**Values of surface energy, minimum direct gap and electron affinity in films with (11-20) faces**

Below are calculated surface energy, minimum direct gap and electron affinity for 10 films with (11-20) faces. The values come from r2SCAN calculations run in VASP.

| crystal | crystal structure | film | surface energy (J/m²) | minimum direct gap (eV) | electron affinity (eV) |
|---|---|---|---|---|---|
| Sn3TeSeS(11-20) | P3m1 | 8.5 Å | 0.143 | 1.233 | 3.7 |
| Ga2AsN(11-20) | R3m | 3.6 Å | 0.228 | 2.558 | 3.3 |
| ZnCdSe2(11-20) | R3m | 4.1 Å | 0.291 | 2.532 | 3.5 |
| In5As4P(11-20) | R3m | 4.3 Å | 0.484 | 1.957 | 3.5 |
| AlGa2Sb3(11-20) | P3m1 | 4.4 Å | 0.484 | 1.579 | 3.8 |
| Al3InBAs5(11-20) | R3m | 5.9 Å | 0.594 | 0.291 | 4.6 |
| NaBeAs(11-20) | P6_3/mmc | 3.8 Å | 0.803 | 2.183 | 2.2 |
| NaYS2(11-20) | R-3m | 8.0 Å | 0.915 | 2.851 | 2.4 |
| ScInN2(11-20) | P3m1 | 3.6 Å | 1.481 | 1.975 | 2.8 |
| GaAlN2(11-20) | R3m | 4.7 Å | 2.366 | 1.789 | 3.8 |

In the table, Sn3TeSeS(11-20) has the lowest surface energy, 0.143 J/m², and GaAlN2(11-20) the highest, 2.366 J/m². In this set, knowing the electron affinity gives no useful indication of the surface energy. The mean surface energy is 1.358 J/m² for the 3 crystals that contain nitrogen and 0.531 J/m² for all others.